### Calculated work function, mean nearest-neighbour distance and surface energy of films that contain nitrogen

Below are 13 films that contain nitrogen with their work function, mean nearest-neighbour distance and surface energy, each calculated in VASP using PBEsol.

```
crystal          crystal structure    film  work function (eV)  mean nearest-neighbour distance (Å)  surface energy (J/m²)
ScCu2IN2(11-20)              P-6m2   8.1 Å                4.41                               2.0804                  0.598
GdYN2(110)                  P4/mmm   9.8 Å                2.90                               2.3352                  1.052
ZrTi2N3(010)                  Immm   6.5 Å                2.73                               2.0876                  1.460
HfN(001)                 rock salt  18.0 Å                2.32                               2.2126                  1.705
Hf2TiN3(100)                  C2/m   6.6 Å                2.54                               2.1378                  1.791
Nb3CN2(001)                   Immm   4.7 Å                3.66                               2.1341                  2.264
GaAlN2(11-20)                 R-3m   7.3 Å                4.69                               1.9797                  2.667
HfTiN(100)                  Pmn2_1   6.2 Å                3.26                               2.0227                  2.695
TaNbN(11-20)                  P3m1   4.7 Å                3.58                               2.0573                  2.904
Sc3Ga2N5(100)                 C2/m   4.5 Å                3.71                               1.9614                  2.972
ZrHf2TiN4(010)                C2/m   4.7 Å                3.45                               2.1449                  3.082
ScAlN2(11-20)                 R-3m   4.5 Å                3.70                               2.0140                  3.111
LuSc2N3(10-10)               P-3m1   8.4 Å                3.67                               2.0798                  3.402
```

The work function ranges from 2.32 eV for HfN(001) to 4.69 eV for GaAlN2(11-20). A larger mean nearest-neighbour distance mostly comes with a smaller work function. Exceptions exist, among them ScCu2IN2(11-20) and HfTiN(100). The mean nearest-neighbour distance of ScCu2IN2(11-20) is larger (2.0804 Å versus 2.0227 Å), while its work function is larger (4.41 eV versus 3.26 eV).